**Calculated change in volume per atom and distance to the site's neighbours for point defects in crystals that contain aluminium**

The following table gives change in volume per atom and distance to the site's neighbours for 8 point defects in crystals that contain aluminium, as calculated by UPET at the PET-OMat-S level.

| crystal | crystal structure | defect | change in volume (%) | mean distance to neighbours (Å) |
|---|---|---|---|---|
| Sc2AlN3 | C2/m | 25% Sr | 23.8 | 2.60 |
| Al3CoNi2 | P-3m1 | 25% Au | 6.5 | 2.64 |
| Al2SbP | Pmm2 | Pb-doped, cell of 24 atoms | 3.4 | 2.79 |
| AlIr | CsCl type | 6.25% Pb | 3.0 | 2.73 |
| AlCu | C2/m | 10% Hg | 2.7 | 2.79 |
| ZnAl | WC type | Sn-doped, cell of 36 atoms | 2.3 | 2.95 |
| Al3InO6 | R3 | Er-doped, cell of 40 atoms | 0.3 | 2.25 |
| NbAl3 | I4/mmm | 20% Mn | −1.8 | 2.78 |

No clear dependence of distance to the site's neighbours on change in volume per atom is apparent in these data. Among the crystals listed, change in volume per atom is largest for Sc2AlN3 with 25% Sr and smallest for NbAl3 with 20% Mn, with 23.8 % and −1.8 % respectively.